Computed net spin moments per atom of selected crystals of four elements

The table below gives the net spin moments per atom of 13 crystals of four elements, which I calculated with PW91 in GPAW 26.7.0. Structural relaxation was done separately, with PBEsol, before these runs. Note on the table: the mean atomic mass is taken from the formula and is not a calculated quantity.

\begin{tabular}{lrr}
\hline
crystal & net moment per atom (μB) & mean atomic mass (u) \\
\hline
Mg2ZnCuO4 (P-6m2) & 0.12 & 30.19 \\
CrInAsO6 (P312) & 0.22 & 37.53 \\
Sr2VFeO6 (P4/mmm) & 0.29 & 37.80 \\
HfTiV2O8 (Cmm2) & 0.17 & 38.02 \\
TiTaV2O8 (P2/m) & 0.25 & 38.22 \\
GaInCuO4 (R3m) & 0.14 & 44.58 \\
ZnCd2CuO4 (Amm2) & 0.12 & 52.22 \\
Mn3Ga2Co6Si (I4/mmm) & 1.09 & 57.16 \\
HfTiTa2O8 (Cmm2) & 0.13 & 59.69 \\
Na2CeYSe4 (C2/m) & 0.12 & 73.86 \\
Fe2Co4GePb (P4/mmm) & 1.17 & 78.41 \\
ZrHfTi2Se8 (Pmm2) & 0.08 & 83.10 \\
CoCu5AgPt (Pmm2) & 0.18 & 84.95 \\
\hline
\end{tabular}

Of all entries, Fe2Co4GePb shows the largest net spin moment per atom (1.17 μB) and ZrHfTi2Se8 the smallest (0.08 μB). There is no evident tendency linking mean atomic mass and net spin moment per atom among these entries. Among the 3 entries that contain cobalt, the net spin moment per atom averages 0.81 μB. The remaining crystals average 0.16 μB.